Volume per atom and density across a set of crystals of space group R-3m

The table below gives the volume per atom and density of 9 crystals of space group R-3m, calculated with PBE in CP2K. Do not confuse the mean atomic mass with the calculated values. It is taken from the formula.

| crystal | mean atomic mass (u) | volume per atom (Å³) | density (g/cm³) |
|---|---|---|---|
| CaTi4O8 | 28 | 13.39 | 3.43 |
| InCuF4 | 42 | 13.07 | 5.38 |
| Ni3IrSi8 | 49 | 14.02 | 5.85 |
| Ni4SiGe | 56 | 13.18 | 7.04 |
| Nb2AlC | 56 | 15.05 | 6.20 |
| ZrMoSi2 | 61 | 17.46 | 5.79 |
| NaYSe2 | 67 | 26.22 | 4.27 |
| Ge5Se4S | 71 | 22.33 | 5.29 |
| MgPb3Se4 | 120 | 28.11 | 7.10 |

The volume per atom runs from 13.07 Å³ for InCuF4 up to 28.11 Å³ for MgPb3Se4. In most cases, going to a crystal with a larger volume per atom also brings a higher mean atomic mass. Ni3IrSi8 and Ni4SiGe run against this: Ni3IrSi8 has the larger volume per atom (14.02 Å³ against 13.18 Å³), yet its mean atomic mass is lower (49 u against 56 u).

As a rule, volumes from PBE are slightly larger than measured, so the densities are slightly underestimated.